Table of computed band gap and effective electron mass for crystals that contain bromine

Listed below are 7 crystals that contain bromine together with their band gap and effective electron mass. These quantities were computed with SCAN, and the calculations were run in VASP 6.6.1. Structural relaxation preceded these calculations and was performed with r2SCAN. The mean atomic mass follows from the formula of each compound and is included for reference, not as a calculated result.

```
crystal	band gap (eV)	electron mass (mₑ)	mean atomic mass (u)
K2SnBr6 (Fm-3m)	1.54	0.34	75
KBe2BBr2O3 (R32)	5.41	0.43	31
NaAuBr2 (R-3m)	1.18	0.27	95
Cu3AgBr4 (P-43m)	0.73	0.18	77
K2SeBr6 (Fm-3m)	1.87	0.36	71
LaScBr4Cl2 (Pm)	2.79	1.96	72
Cs2SnBr4Cl2 (I4/mmm)	1.95	0.47	86
```

The band gap ranges from 0.73 eV for Cu3AgBr4 to 5.41 eV for KBe2BBr2O3. A larger effective electron mass is, for the most part, accompanied by a larger band gap. LaScBr4Cl2 and KBe2BBr2O3 do not follow the tendency. The effective electron mass is 1.96 mₑ for LaScBr4Cl2 and 0.43 mₑ for KBe2BBr2O3, so larger for LaScBr4Cl2, while the band gap of LaScBr4Cl2 (2.79 eV) is smaller than that of KBe2BBr2O3 (5.41 eV).